The table lists electron affinity and minimum direct gap for 13 films that contain zinc, calculated with LDA in CP2K. The geometries were taken from an earlier relaxation with PBEsol.

```
crystal            crystal structure                    film  electron affinity (eV)  minimum direct gap (eV)
Zn2HgTe3(11-20)                 P3m1                   6.6 Å                    3.78                     1.47
ZnS(110)                 zinc blende                  11.4 Å                    3.80                     2.26
ZnCdO2(11-20)                   P3m1                   5.1 Å                    5.09                     1.11
ZnCd3Se4(11-20)                 P3m1                   8.4 Å                    4.32                     1.60
ZnGeN2(11-20)                    R3m                   8.0 Å                    5.43                     0.41
MgZnO2(11-20)                   P3m1                   6.5 Å                    3.94                     2.13
Mg4ZnO5(010)                    Immm                   6.3 Å                    2.59                     2.61
Zn2SeS(11-20)                    R3m                   3.9 Å                    3.30                     2.67
Zn3Hg2SeS4(11-20)                  –  8 Å, Se at the surface                    4.37                     1.45
Zn2GaPN4(100)                    I-4                   8.9 Å                    5.80                     0.72
ZnGeO3(11-20)                    R-3                   5.0 Å                    5.41                     1.97
Mg2ZnO3(001)                  I4/mmm                   6.3 Å                    2.69                     3.13
Zn4SeS3(010)                      Cm                   7.7 Å                    3.63                     2.48
```

There is a tendency for the minimum direct gap to be smaller in crystals whose electron affinity is larger. MgZnO2(11-20) and Zn2HgTe3(11-20) go against this. The electron affinity is 3.94 eV for MgZnO2(11-20) and 3.78 eV for Zn2HgTe3(11-20), while the minimum direct gap is 2.13 eV for MgZnO2(11-20) and 1.47 eV for Zn2HgTe3(11-20), so MgZnO2(11-20) has the larger minimum direct gap despite its larger electron affinity.